We calculated the change in volume per atom, density of states near the Fermi level, distance to the site's neighbours and substitution energy of 14 tantalum-doped crystals with PBEsol in VASP and list the results below.

| crystal | crystal structure | defect | change in volume (%) | DOS within 0.4 eV of the Fermi level (states/eV per atom) | mean distance to neighbours (Å) | substitution energy (eV) |
|---|---|---|---|---|---|---|
| SrPt2 | cubic Laves | Ta-doped, cell of 24 atoms | -1.524 | 0.60 | 3.20 | 3.20 |
| Hf | hcp | Ta-doped, cell of 36 atoms | -0.504 | 0.93 | 3.09 | 0.61 |
| ZrV2 | cubic Laves | Ta-doped, cell of 24 atoms | -0.987 | 1.68 | 2.99 | -0.31 |
| Ti2Rh | I4/mmm | Ta-doped, cell of 27 atoms | 0.563 | 0.61 | 2.88 | 0.43 |
| ScCo3B2 | P6/mmm | Ta-doped, cell of 36 atoms | -0.617 | 0.57 | 2.80 | 0.69 |
| NbCo4Mo | F-43m | Ta-doped, cell of 24 atoms | -0.015 | 1.65 | 2.76 | -0.20 |
| TiSi | Cmmm | Ta-doped, cell of 32 atoms | 0.665 | 0.59 | 2.75 | 0.66 |
| ZrTiSi4 | F222 | Ta-doped, cell of 36 atoms | -1.186 | 0.34 | 2.70 | 0.02 |
| TiNbSi4 | Amm2 | Ta-doped, cell of 30 atoms | 0.707 | 0.42 | 2.67 | 0.97 |
| YB2C2 | P4/mbm | Ta-doped, cell of 40 atoms | -2.675 | 0.15 | 2.61 | 3.41 |
| CaN2 | I4/mmm | Ta-doped, cell of 24 atoms | -0.162 | 0.44 | 2.37 | 0.48 |
| NbC | I4/mmm | Ta-doped, −0.8% biaxial strain in the (001) plane, cell of 32 atoms | -0.005 | 0.35 | 2.20 | -0.09 |
| Hf4CN | Cmmm | Ta-doped, cell of 24 atoms | -0.934 | 0.46 | 2.19 | 0.24 |
| NbO | Pm-3m | Ta-doped, cell of 24 atoms | 0.035 | 0.39 | 2.09 | 0.12 |

Ta-doped ZrV2 has the highest density of states near the Fermi level in the table, at 1.68 states/eV per atom, and Ta-doped YB2C2 the lowest, at 0.15 states/eV per atom. Crystals with a higher density of states near the Fermi level tend to have a larger distance to the site's neighbours as well. Compared with Ta-doped ZrTiSi4, Ta-doped Hf4CN has a higher density of states near the Fermi level (0.46 states/eV per atom against 0.34 states/eV per atom) but a smaller distance to the site's neighbours (2.19 Å against 2.70 Å), contrary to the trend. Of the crystals listed, 3 contain carbon. Their density of states near the Fermi level averages 0.32 states/eV per atom, that of the others 0.75 states/eV per atom.

Energies are for neutral defects, with the pure elements as the source and sink of exchanged atoms.